Values: mean nearest-neighbour distance, electron affinity and band gap of 6 films with (11-20) faces that contain silicon, obtained from PBE calculations run in VASP.

```
crystal	crystal structure	film	mean nearest-neighbour distance (Å)	electron affinity (eV)	band gap (eV)
MgSiN2(11-20)	R3m	7.7 Å	1.778	3.3	1.5
MgSiO3(11-20)	R-3	9.6 Å	1.792	3.2	3.5
TiSiC2(11-20)	P6_3mc	6.5 Å	1.875	3.6	0.8
HfSiC2(11-20)	P6_3mc	6.6 Å	1.916	2.7	0.9
Cd2Si2BiAs3(11-20)	–	8 Å, Bi at the surface	2.460	4.1	0.2
CaAl2Si2(11-20)	P-3m1	8.3 Å	2.583	3.5	0.4
```

In most pairs of crystals, the one with the larger band gap has the smaller mean nearest-neighbour distance. MgSiO3(11-20) goes against this: its band gap is larger than that of MgSiN2(11-20) (3.5 eV against 1.5 eV), yet its mean nearest-neighbour distance is larger (1.792 Å against 1.778 Å). The band gap is largest for MgSiO3(11-20), at 3.5 eV, and smallest for Cd2Si2BiAs3(11-20), at 0.2 eV.